# Films with (100) faces: mean nearest-neighbour distance, electron affinity and minimum direct gap

Using VASP 6.6.1 with PBEsol, we calculated the mean nearest-neighbour distance, electron affinity and minimum direct gap of 12 films with (100) faces. The table summarises these values.

| crystal | crystal structure | film | mean nearest-neighbour distance (Å) | electron affinity (eV) | minimum direct gap (eV) |
|---|---|---|---|---|---|
| Ti4SO7(100) | – | 12 Å, S at the surface | 1.8724 | 5.44 | 1.8 |
| Ga3AsN2(100) | Imm2 | 5.1 Å | 1.9893 | 4.29 | 1.3 |
| SnPb4Se5(100) | I4/mmm | 4.3 Å | 2.8029 | 3.37 | 1.3 |
| AlGa2P3(100) | I-4m2 | 3.9 Å | 2.2850 | 3.76 | 2.0 |
| LaCuSeO(100) | P4/nmm | 8.0 Å | 2.3215 | 2.28 | 1.5 |
| SiO2(100) | – | 10 Å, O at the surface | 1.7450 | 4.03 | 4.6 |
| HfO2(100) | Pca2_1 | 10.5 Å | 2.0083 | 1.71 | 2.2 |
| Ga3As2P(100) | Pmn2_1 | 7.9 Å | 2.3841 | 4.11 | 1.2 |
| TiO2(100) | rutile | 11.5 Å | 1.8760 | 5.59 | 2.1 |
| Y3P3Se2O10(100) | – | 10 Å, Se at the surface | 1.7433 | 2.74 | 1.9 |
| In3As2P(100) | I-4m2 | 8.5 Å | 2.5759 | 4.06 | 0.9 |
| BeO(100) | P4_2/mnm | 11.5 Å | 1.5834 | 1.09 | 5.9 |

The minimum direct gap ranges from 0.9 eV for In3As2P(100) up to 5.9 eV for BeO(100). There is a general tendency for the mean nearest-neighbour distance to be smaller in crystals whose minimum direct gap is larger. Not every pair follows this. Although HfO2(100) has a larger minimum direct gap than Ti4SO7(100) (2.2 eV against 1.8 eV), its mean nearest-neighbour distance is larger (2.0083 Å against 1.8724 Å). The 7 crystals that contain oxygen have a mean minimum direct gap of 2.9 eV, while the others have a mean of 1.3 eV.